# Results for crystals of three elements: Poisson's ratio, Young's modulus and electronic permittivity

The following 19 crystals of three elements were calculated with LDA in the unnamed code. The table gives their Poisson's ratio, Young's modulus and electronic permittivity.

| crystal | structure | Poisson's ratio | Young's modulus (GPa) | electronic relative permittivity |
|---|---|---|---|---|
| CaSiF6 | Fm-3m | 0.3281 | 80.8 | 1.887 |
| Sr4ICl7 | Pm | 0.3361 | 44.9 | 3.703 |
| Ba4ICl7 | Pm | 0.3330 | 40.7 | 3.714 |
| ScAlO3 | P6_3/mmc | 0.2862 | 282.0 | 4.085 |
| CaZnO2 | P3m1 | 0.4021 | 64.2 | 4.186 |
| Ba4I5Cl3 | Pm | 0.3192 | 33.1 | 4.252 |
| Ba4I7Cl | Pm | 0.3401 | 27.7 | 4.674 |
| TiSi5N8 | I-4 | 0.3220 | 265.5 | 5.521 |
| Cs2PdC2 | P-3m1 | 0.3347 | 38.0 | 5.554 |
| Li3PSe4 | I-42m | 0.3722 | 24.9 | 5.582 |
| TeSO6 | R-3 | 0.1279 | 337.5 | 5.973 |
| Pb4ICl7 | Pm | 0.3234 | 35.7 | 6.114 |
| Si3SnC4 | P-43m | 0.2013 | 367.7 | 7.839 |
| Al2AsP | R3m | 0.2728 | 112.4 | 8.851 |
| Al2AsP | P3m1 | 0.2729 | 112.3 | 8.865 |
| SiSn3C4 | P-43m | 0.2321 | 261.7 | 8.998 |
| Sc3In2N5 | R-3m | 0.2547 | 315.5 | 9.280 |
| ZrPCl | P3m1 | 0.2306 | 54.9 | 10.881 |
| Ga2BP3 | Cc | 0.2192 | 187.0 | 11.076 |

There is an inverse tendency: where the Poisson's ratio is higher, the electronic permittivity is usually lower. The tendency does not hold for Li3PSe4 and ScAlO3. Although Li3PSe4 has a higher Poisson's ratio (0.3722 against 0.2862), its electronic permittivity is higher (5.582 against 4.085). Of the crystals listed, 5 contain phosphorus. Their mean electronic permittivity is 9.051, while the others average 5.413.